### Calculated maximum atomic spin moment, mean nearest-neighbour distance, density and formation energy of crystals of space group R-3m that contain sulfur

Calculations with PBEsol in GPAW supplied the maximum atomic spin moment, mean nearest-neighbour distance, density and formation energy shown below for 8 crystals of space group R-3m that contain sulfur.

```
crystal    max. spin moment of an atom (μB)  mean nearest-neighbour distance (Å)  density (g/cm³)  formation energy (eV/atom)
Co3PtSiS2                               0.7                               2.2631            8.380                       -0.14
Co3PtSnS2                               0.8                               2.2734            9.087                       -0.14
InCo3BiS2                               0.3                               2.3056            8.578                       -0.34
Co3Pb2S2                                0.3                               2.3131            9.657                       -0.28
MnCoS2                                  3.7                               2.3508            5.450                       -0.31
TaVS2                                   0.3                               2.4668            8.617                       -0.58
ScMn3S4                                 3.9                               2.5358            4.303                       -0.85
KCrS2                                   2.7                               2.5804            3.285                       -0.97
```

The maximum atomic spin moment and the density broadly move in opposite directions: where the former is larger, the latter is usually lower. One exception is Co3PtSnS2: its maximum atomic spin moment of 0.8 μB is larger than the 0.3 μB of InCo3BiS2, but its density, 9.087 g/cm³, is higher than that of InCo3BiS2, 8.578 g/cm³.